Here are the maximum gap near the Fermi level and maximum atomic spin moment I calculated for 10 point defects in crystals that contain niobium, using r2SCAN as implemented in VASP.

```
crystal	crystal structure	defect	max. gap near the Fermi level (eV)	max. spin moment of an atom (μB)
Ba3Nb2O8	R-3m	Hf-doped, cell of 26 atoms	4.86	0.22
Li2TaNbO6	R3	Zr-doped, cell of 40 atoms	3.91	0.12
YNbO4	P2/c	Ca-doped, cell of 24 atoms	3.86	0.07
Cs3NbO8	I-42m	Cs vacancy (12-fold site), cell of 47 atoms	3.18	0.10
NbAlO4	I-4m2	Al-on-Nb antisite, cell of 30 atoms	2.06	0.62
LiNbO3	R-3	Ni-doped, cell of 40 atoms	1.98	1.37
NbVMoO8	Cm	6.25% F	1.61	0.88
TaNb2VO10	Amm2	25% Ti	1.51	0.24
TaNbO5	Pm	N-doped, cell of 28 atoms	1.34	0.57
NbFeO4	P2/c	Fe vacancy, cell of 23 atoms	0.32	4.06
```

Of all the crystals in the table, the Fe vacancy in NbFeO4 has the largest maximum atomic spin moment, at 4.06 μB, while Ca-doped YNbO4 has the smallest, at 0.07 μB. The maximum atomic spin moment tends to move opposite to the maximum gap near the Fermi level, in the sense that crystals whose maximum gap near the Fermi level is larger mostly have a smaller maximum atomic spin moment. Not every pair fits, though. Ni-doped LiNbO3 has a maximum gap near the Fermi level of 1.98 eV and N-doped TaNbO5 one of 1.34 eV, so Ni-doped LiNbO3 is the one with the larger maximum gap near the Fermi level, and still its maximum atomic spin moment of 1.37 μB is larger than the 0.57 μB of N-doped TaNbO5.